**Calculated densities of states near the Fermi level in crystals that contain silicon**

Calculated densities of states near the Fermi level are given here for 8 crystals that contain silicon. The method is PW91, and the program is SIESTA 5.4.2. Before these calculations, all structures were relaxed with PBEsol. Mean atomic masses come from the chemical formula alone.

```
crystal     structure  mean atomic mass (u)  DOS within 0.2 eV of the Fermi level (states/eV per atom)
TiSi             Pnma                  38.0                                                      0.297
Co3NiSi4           R3                  43.5                                                      0.391
V3Co2RuSi3       Imm2                  50.7                                                      0.513
HfTiTaSi6          P2                  64.0                                                      0.282
CoIr2Si6       I4/mmm                  68.0                                                      0.350
Hf2SiC3            Cm                  70.2                                                      0.341
ZrMoSiGe       P4/mmm                  72.0                                                      0.687
PdPtSiGe       Pmc2_1                 100.6                                                      0.239
```

The density of states near the Fermi level does not follow the mean atomic mass in any clear way here.